Formation energy and mean nearest-neighbour distance for crystals that contain antimony

Below are the formation energy and mean nearest-neighbour distance of 14 crystals that contain antimony. These were computed, not measured. We used PBE as run in VASP 6.6.1. The mean atomic mass in the table followed directly from each formula.

| crystal | structure | mean atomic mass (u) | formation energy (eV/atom) | mean nearest-neighbour distance (Å) |
|---|---|---|---|---|
| Al2GaBSb4 | Pm | 77.7 | 0.0841 | 2.5031 |
| ZnCdSn2Sb4 | Ama2 | 112.8 | -0.0250 | 2.7370 |
| TaSbSe5 | Cmcm | 99.7 | -0.0443 | 2.5455 |
| AlGa3Bi2Sb2 | C2 | 112.2 | -0.0650 | 2.7223 |
| CuSbS2 | R-3m | 62.4 | -0.0905 | 2.6297 |
| In6Sb5P | P-4m2 | 110.7 | -0.1154 | 2.8104 |
| AlGa4Sb5 | I-4 | 91.5 | -0.1621 | 2.6914 |
| Ga2In4Sb3As3 | Cm | 99.1 | -0.1628 | 2.6668 |
| Al2GaIn3Sb4As2 | Cm | 92.1 | -0.1706 | 2.6373 |
| Al5Sb3As2 | I-4m2 | 65.0 | -0.2664 | 2.5999 |
| Al2SbAs | P3m1 | 62.7 | -0.2812 | 2.5449 |
| TiGaSb | Fdd2 | 79.8 | -0.3416 | 2.7658 |
| LiSbSe2 | Cm | 71.7 | -0.6298 | 2.6567 |
| Zr2CuSbO6 | P4/mmm | 46.4 | -1.9956 | 2.2127 |

Mean atomic mass and mean nearest-neighbour distance tended to rise together. A higher mean atomic mass usually came with a larger mean nearest-neighbour distance. The tendency failed for Al2GaBSb4 and CuSbS2. Al2GaBSb4 had a higher mean atomic mass (77.7 u against 62.4 u). But its mean nearest-neighbour distance of 2.5031 Å was smaller than the 2.6297 Å of CuSbS2. The mean nearest-neighbour distance was largest for In6Sb5P (2.8104 Å) and smallest for Zr2CuSbO6 (2.2127 Å).